For 9 crystals of four elements, we calculated the mean nearest-neighbour distance and density with PBEsol in VASP, and the results are listed in the table.

```json
[
  {"crystal": "Mg6SbPN2 (P4/mmm)", "mean nearest-neighbour distance (Å)": 2.2820, "density (g/cm³)": 3.5},
  {"crystal": "Al3GaB2N6 (P31m)", "mean nearest-neighbour distance (Å)": 1.7049, "density (g/cm³)": 4.0},
  {"crystal": "Li5MoAs2N (P4/mmm)", "mean nearest-neighbour distance (Å)": 2.2048, "density (g/cm³)": 4.1},
  {"crystal": "Ba2SrNb2O8 (R-3m)", "mean nearest-neighbour distance (Å)": 2.0015, "density (g/cm³)": 5.2},
  {"crystal": "SiGeSnN4 (Cc)", "mean nearest-neighbour distance (Å)": 1.8002, "density (g/cm³)": 5.5},
  {"crystal": "Zn2CdHg3Se6 (P3m1)", "mean nearest-neighbour distance (Å)": 2.5516, "density (g/cm³)": 6.8},
  {"crystal": "SnPb2SeS2 (Imm2)", "mean nearest-neighbour distance (Å)": 2.9180, "density (g/cm³)": 7.2},
  {"crystal": "YGaFe3Bi (P-6m2)", "mean nearest-neighbour distance (Å)": 2.5776, "density (g/cm³)": 8.7},
  {"crystal": "Ti2AlPt2As (Pmn2_1)", "mean nearest-neighbour distance (Å)": 2.5151, "density (g/cm³)": 10.6}
]
```

In most cases, going to a crystal with a higher density also brings a larger mean nearest-neighbour distance. The tendency does not hold everywhere. Take SiGeSnN4 and Mg6SbPN2: SiGeSnN4 has the higher density, 5.5 g/cm³ against 3.5 g/cm³, but its mean nearest-neighbour distance of 1.8002 Å is smaller than the 2.2820 Å of Mg6SbPN2. If we sort the table by mean nearest-neighbour distance, SnPb2SeS2 comes out on top with 2.9180 Å and Al3GaB2N6 at the bottom with 1.7049 Å.